## Change in volume per atom and maximum gap near the Fermi level of point defects in crystals that contain silicon

This entry covers 13 point defects in crystals that contain silicon. Their change in volume per atom and maximum gap near the Fermi level were calculated with PBEsol, using GPAW.

```
crystal    crystal structure                      defect  change in volume (%)  max. gap near the Fermi level (eV)
SiGeN2O                   Cc  Br-doped, cell of 30 atoms                  3.32                               2.402
SiC                 wurtzite                    5.56% Ga                  1.23                               2.086
Si3N4                  I-43d  Se-doped, cell of 28 atoms                  5.90                               2.086
Si5SnC6                   R3                      20% In                  8.22                               1.977
SrSi6N8                 Imm2                     12.5% C                  1.71                               1.908
SiGe5N8                   Pm   S-doped, cell of 28 atoms                  5.64                               1.626
ZrPtSi          half-Heusler   P-doped, cell of 24 atoms                 −0.02                               1.348
SiPbC2                 P-4m2  Al-doped, cell of 32 atoms                 −2.40                               1.159
ZnHgSiSe4                I-4  Bi-doped, cell of 35 atoms                  2.59                               0.867
Cd4SiGeO8               P3m1                     12.5% F                  4.56                               0.629
Si3GeO8                 P2/m                     12.5% P                 35.64                               0.413
SiGe2                   Imma  Bi-doped, cell of 30 atoms                  2.33                               0.305
SiGe                      Cm                      10% As                 −0.27                               0.266
```

The change in volume per atom and the maximum gap near the Fermi level show no clear relation in this table.